For 9 sheets that contain sulfur, the table gives the energy above the bulk and minimum direct gap as we calculate them with r2SCAN+rVV10, using the unnamed plane-wave code.

```
crystal          form  energy above the bulk (J/m²)  minimum direct gap (eV)
TiSnS4       2 layers                         0.299                      1.0
Nb2S5        2 layers                         0.251                      1.1
HfSn3S8      3 layers                         0.290                      1.3
AgBP2S6      3 layers                         0.245                      1.4
MoSeS        3 layers                         0.367                      1.5
SnSeS        2 layers                         0.282                      1.5
WS2      single layer                         0.353                      2.0
W4S3O5   single layer                         0.293                      2.0
SnS2         4 layers                         0.272                      2.1
```

Sorting by energy above the bulk leaves the minimum direct gap without a clear pattern. SnS2 has the largest minimum direct gap in the table, 2.1 eV, and TiSnS4 has the smallest minimum direct gap, 1.0 eV.